Computed band gap, Young's modulus and Poisson's ratio of crystals of space group P6_3/mmc that contain antimony

The band gap, Young's modulus and Poisson's ratio in the following table were computed in VASP 6.6.1 with PBE, for 7 crystals of space group P6_3/mmc that contain antimony.

\begin{tabular}{lrrr}
\hline
crystal & band gap (eV) & Young's modulus (GPa) & Poisson's ratio \\
\hline
K3Sb & 0.384 & 15.94 & 0.28 \\
NaHgSb & 0.000 & 22.45 & 0.34 \\
CsHgSb & 0.000 & 27.51 & 0.26 \\
Na3Sb & 0.395 & 30.12 & 0.24 \\
ScSb & 0.000 & 31.55 & 0.39 \\
Li3Sb & 0.485 & 56.51 & 0.17 \\
LiBeSb & 0.949 & 61.96 & 0.23 \\
\hline
\end{tabular}

On the whole, the band gap tends to be smaller where the Poisson's ratio is higher. K3Sb and CsHgSb go against this. The Poisson's ratio of K3Sb is higher (0.28 against 0.26), but its band gap is larger than that of CsHgSb (0.384 eV against 0.000 eV). Keep in mind that PBE usually gives band gaps that are smaller than those found in measurements.